Calculated maximum shift of a host atom and outward shift of the neighbours, point defects in crystals that contain niobium

I computed maximum shift of a host atom and outward shift of the neighbours for 9 point defects in crystals that contain niobium with PET-OMAD-S, using UPET. The results are in the table.

| crystal | crystal structure | defect | max. shift of a host atom (Å) | mean outward shift of neighbours (Å) |
|---|---|---|---|---|
| Ti2Ta2NbC5 | Cm | Ti-on-Ta antisite (site 1 of 2), cell of 30 atoms | 0.02 | -0.02 |
| TaNbN2 | Cm | Ta-on-Nb antisite (site 2 of 2), cell of 24 atoms | 0.02 | -0.02 |
| Nb2AlC | P6_3/mmc | Al vacancy, −0.75% biaxial strain in the (0001) plane, cell of 31 atoms | 0.06 | -0.01 |
| Ta6Nb | R-3 | Nb-on-Ta antisite, cell of 35 atoms | 0.02 | -0.01 |
| Ti3Nb3Al2C4 | P-3m1 | Ti-on-Al antisite, cell of 48 atoms | 0.07 | 0.01 |
| NbSi2 | I4/mmm | Si vacancy, cell of 26 atoms | 0.06 | 0.02 |
| Ta3NbC4 | R-3m | C vacancy (next to 3 Nb and 3 Ta), cell of 31 atoms | 0.08 | 0.07 |
| TiNb2CN2 | P-3m1 | N-on-C antisite, cell of 24 atoms | 0.10 | 0.10 |
| NbPt2Si3 | Pmc2_1 | Nb-on-Pt antisite (5-fold site), cell of 24 atoms | 0.16 | 0.10 |

- Where the outward shift of the neighbours is larger, the maximum shift of a host atom is mostly larger as well.
- The Si vacancy in NbSi2 and the Ti-on-Al antisite in Ti3Nb3Al2C4 go against this. The Si vacancy in NbSi2 has the larger outward shift of the neighbours (0.02 Å against 0.01 Å), yet its maximum shift of a host atom is smaller: 0.06 Å against 0.07 Å.
- Averaged over the 4 crystals that contain tantalum, the maximum shift of a host atom is 0.04 Å. For the others it is 0.09 Å.